### The distance to the site's neighbours and change in volume per atom of point defects in crystals that contain magnesium

This table brings together 18 point defects in crystals that contain magnesium and reports their distance to the site's neighbours and change in volume per atom, which we compute with MACE-MPA-0 in MACE.

\begin{tabular}{lrrrr}
\hline
crystal & crystal structure & defect & mean distance to neighbours (Å) & change in volume (\%) \\
\hline
Mg3Te2S & P3m1 & Cl-doped, cell of 24 atoms & 2.8000 & -3.50 \\
MgMnTe2 & P-4m2 & Fe-doped, cell of 32 atoms & 2.6827 & -0.96 \\
Y2MgGe2 & P4/mbm & 25\% Si & 2.4823 & -0.85 \\
Mg2GeSnN4 & Pc & 12.5\% Cu & 2.1270 & -0.51 \\
CaMgAsI & Pmm2 & Ge-doped, cell of 32 atoms & 2.6677 & -0.02 \\
Mg3ZnO4 & Cmmm & Al-doped, cell of 48 atoms & 1.9967 & 0.14 \\
Sr2MgSO6 & Fm-3m & Li-doped, cell of 40 atoms & 2.1478 & 0.19 \\
MgZnO2 & R-3m & N-doped, cell of 28 atoms & 2.0987 & 0.19 \\
Mg5Zn2O7 & C2/m & 10\% Cu & 2.1640 & 0.30 \\
Mg2Zn2Se3S & P3m1 & 25\% Al & 2.5038 & 0.40 \\
Mg4TiSiO8 & P3m1 & 4.17\% F & 2.0721 & 0.45 \\
K2MgH4 & I4/mmm & 12.5\% O, +3.6\% biaxial strain in the (001) plane & 1.9215 & 0.78 \\
Mg4HgS5 & R3m & Br-doped, cell of 30 atoms & 2.8633 & 0.99 \\
Mg3ZnS4 & P-6m2 & Li-doped, cell of 32 atoms & 2.6254 & 1.66 \\
MgZnSi2O6 & R3 & 12.5\% Ga & 1.9812 & 2.01 \\
MgAl2Cu & Cmcm & 25\% Au & 2.6927 & 2.70 \\
Mg4Zn3O7 & R3m & 25\% Ag & 2.4881 & 5.24 \\
Mg2VO4 & spinel & 12.5\% Cl & 2.3146 & 9.84 \\
\hline
\end{tabular}

The change in volume per atom varies from crystal to crystal without any evident link to the distance to the site's neighbours.